**Calculated effective electron mass, band gap and mean nearest-neighbour distance of crystals of space group R-3m that contain nitrogen**

We calculated the effective electron mass, band gap and mean nearest-neighbour distance of 15 crystals of space group R-3m that contain nitrogen with r2SCAN in the unnamed code. The table collects the results.

```
crystal      electron mass (mₑ)  band gap (eV)  mean nearest-neighbour distance (Å)
GaIn4N5                    0.10          0.676                               2.2742
HfGe5N8                    0.18          1.386                               1.9424
Ge5SnN8                    0.19          1.807                               1.9414
LaY4N5                     0.21          0.536                               2.4775
Si5PbN8                    0.30          1.478                               1.8547
Si3Ge3N8                   0.33          2.270                               1.8335
Y4InN5                     0.35          1.106                               2.4173
Ca3LiMgB3N6                0.41          2.619                               1.7202
Y2ScInN4                   0.43          1.213                               2.3519
HfSi5N8                    0.47          2.446                               1.8403
Al4InN5                    0.53          3.609                               2.0653
MgZn3C4N8                  0.63          2.462                               1.4634
Mg3ZnC4N8                  0.63          2.982                               1.4656
ZnCN2                      0.67          2.535                               1.4624
MgCN2                      0.94          4.292                               1.4668
```

- Crystals with a larger band gap tend to have a larger effective electron mass.
- One exception is Ge5SnN8, whose band gap (1.807 eV) is larger than that of Y4InN5 (1.106 eV) while its effective electron mass (0.19 mₑ) is smaller than that of Y4InN5 (0.35 mₑ).
- Of all entries, MgCN2 has the largest band gap and LaY4N5 the smallest band gap, with 4.292 eV and 0.536 eV.
- Crystals that contain yttrium (3 in the table) average 0.952 eV in band gap, the others 2.380 eV.